Calculated values (AM05, VASP 6.6.1) of the minimum direct gap and volume per atom are tabulated for 14 crystals that contain silver. Unlike the other columns, the mean atomic mass is fixed by the formula.

| crystal | structure | minimum direct gap (eV) | volume per atom (Å³) | mean atomic mass (u) |
|---|---|---|---|---|
| GaAgTe2 | I-42d | 0.286 | 30.15 | 108 |
| CuAgCl2 | R3m | 0.413 | 21.83 | 61 |
| Mg2Ag2CS | P4mm | 0.422 | 17.60 | 51 |
| ZnAgSbO4 | I-4 | 0.492 | 16.53 | 51 |
| InAgGeSe4 | I-4 | 0.857 | 26.20 | 87 |
| Na3Tl2Ag3Se4 | Cm | 1.155 | 26.56 | 93 |
| Cs2CuAgO2 | C2/m | 1.343 | 28.30 | 78 |
| AlGaAg2S4 | I-4 | 1.470 | 20.96 | 55 |
| AlAgS2 | I-42d | 1.916 | 20.83 | 50 |
| LiAgF2 | P6_3/mmc | 2.043 | 10.95 | 38 |
| NaNb2AgO6 | R3 | 2.118 | 12.04 | 41 |
| Ag2ClF | P4/mmm | 2.249 | 17.70 | 68 |
| Cs2YAgI6 | Fm-3m | 2.592 | 43.28 | 122 |
| Cs2YAgCl6 | Fm-3m | 4.204 | 30.55 | 68 |

- As a rule, the mean atomic mass rises with the volume per atom in this table.
- Against the tendency, the mean atomic mass of Cs2YAgCl6 is lower than that of Na3Tl2Ag3Se4 (68 u against 93 u), although Cs2YAgCl6 has the larger volume per atom (30.55 Å³ against 26.56 Å³).
- A mean volume per atom of 34.04 Å³ is found for the 3 crystals that contain caesium, against 20.12 Å³ for the rest.

These results do not establish that every crystal listed can be made. Some have been described only on paper.